**Results for crystals of space group I4/mmm: density and volume per atom**

Calculated density and volume per atom (method PET-OMAD-S, code UPET 0.3.1) are tabulated for 15 crystals of space group I4/mmm. The mean atomic mass follows directly from the composition and is not a calculated quantity.

| crystal | mean atomic mass (u) | density (g/cm³) | volume per atom (Å³) |
|---|---|---|---|
| Hf2Cd | 156.5 | 12.40 | 20.95 |
| Hf3BC2 | 95.1 | 12.40 | 12.73 |
| InTl5Bi6 | 199.2 | 11.30 | 29.27 |
| WAs2 | 111.2 | 10.15 | 18.20 |
| Cu3Ag | 74.6 | 9.76 | 12.69 |
| Al2Pd3 | 74.6 | 8.78 | 14.11 |
| Nb4N3 | 59.1 | 8.40 | 11.67 |
| Zr2Sb | 101.4 | 7.69 | 21.91 |
| CaPd2As2 | 80.6 | 7.19 | 18.61 |
| La4Ni3O8 | 57.3 | 7.16 | 13.29 |
| YTi2Ga4 | 66.2 | 6.44 | 17.08 |
| Zr2BC2 | 43.5 | 6.19 | 11.66 |
| KAg2BN2 | 48.9 | 5.59 | 14.54 |
| Ge | 72.6 | 4.98 | 24.22 |
| Sc3B2N5 | 22.7 | 3.81 | 9.88 |

Across the table, volume per atom and mean atomic mass largely rise together. YTi2Ga4 has a larger volume per atom than Hf3BC2, 17.08 Å³ against 12.73 Å³, but a lower mean atomic mass, 66.2 u against 95.1 u. This runs against the trend. A further exception: KAg2BN2 has the larger volume per atom (14.54 Å³ against 12.69 Å³ for Cu3Ag), yet its mean atomic mass is lower (48.9 u against 74.6 u). The mean volume per atom is 12.20 Å³ for the 4 crystals that contain boron and 18.36 Å³ for all others. The largest volume per atom belongs to InTl5Bi6 and the smallest volume per atom to Sc3B2N5.